**Calculated densities of states near the Fermi level for crystals that contain antimony**

Calculations with optB88-vdW, run in VASP, gave the densities of states near the Fermi level of 8 crystals that contain antimony, which are listed in the table. The geometries came from an earlier relaxation with PBEsol. The mean atomic mass in the table was not a result of the calculations but followed from the formula of each crystal.

| crystal | mean atomic mass (u) | DOS within 0.2 eV of the Fermi level (states/eV per atom) |
|---|---|---|
| AlGa3Sb2P2 (P3m1) | 67.70 | 0.058 |
| Cu3SbS4 (I-42m) | 55.08 | 0.265 |
| Au3Sb (Pmm2) | 178.17 | 0.313 |
| MgZnAgSb (F-43m) | 79.83 | 0.338 |
| AuSn2Sb2 (C2/c) | 135.58 | 0.414 |
| Cu3SbS4 (P-43m) | 55.08 | 0.490 |
| LaRu3SiSb (P-6m2) | 98.66 | 0.805 |
| Y4GaSb (R-3m) | 91.18 | 0.962 |

The values did not reveal any clear link between the density of states near the Fermi level and the mean atomic mass. In this set, the density of states near the Fermi level was highest for Y4GaSb, with 0.962 states/eV per atom, and lowest for AlGa3Sb2P2, with 0.058 states/eV per atom.